# Crystals of space group P4mm: density of states near the Fermi level and formation energy

Below are density of states near the Fermi level and formation energy of 11 crystals of space group P4mm, all computed with rev-vdW-DF2 in Quantum ESPRESSO.

| crystal | DOS within 0.2 eV of the Fermi level (states/eV per atom) | formation energy (eV/atom) |
|---|---|---|
| W4PCl | 0.686 | 0.048 |
| Sb4PI | 0.493 | 0.123 |
| CuAgSn2 | 0.443 | 0.076 |
| AlInPBr | 0.375 | −0.270 |
| ZnCu3S4 | 0.365 | −0.075 |
| CuSnS2 | 0.354 | −0.277 |
| CdCu3S4 | 0.337 | −0.106 |
| MgCu3S4 | 0.336 | −0.312 |
| HgSnS2 | 0.188 | −0.183 |
| ZnGeS2 | 0.157 | −0.235 |
| Mg2Zn2Te2SeS | 0.139 | −0.689 |

Of all entries, W4PCl has the highest density of states near the Fermi level (0.686 states/eV per atom) and Mg2Zn2Te2SeS the lowest (0.139 states/eV per atom). A higher density of states near the Fermi level tends to go with a higher formation energy. Compare AlInPBr with CdCu3S4. With 0.375 states/eV per atom, AlInPBr has the higher density of states near the Fermi level (against 0.337 states/eV per atom), yet its formation energy of −0.270 eV/atom is lower than the −0.106 eV/atom of CdCu3S4. The 7 crystals that contain sulfur have a mean density of states near the Fermi level of 0.268 states/eV per atom. The others average 0.499 states/eV per atom.